Table of lattice parameter b and volume per atom: crystals of space group Imma

Using VASP and PBE+rVV10L, the lattice parameter b and volume per atom were calculated for 6 crystals of space group Imma. The results are tabulated below.

```
crystal	b (Å)	volume per atom (Å³)
BaSnO3	8.31	14.405
TiSnSe4	7.77	24.979
ZrTiSe4	7.55	23.931
HfTiSe4	7.50	23.687
TiSnS4	7.36	21.778
TiMoSe4	7.28	20.785
```

The volume per atom and the lattice parameter b appear to be unrelated for the crystals considered here. Of all entries, BaSnO3 shows the largest lattice parameter b (8.31 Å). At the other end stands TiMoSe4, with 7.28 Å. Of the crystals in the table, 3 contain tin. Their mean lattice parameter b is 7.81 Å, while that of the rest is 7.44 Å.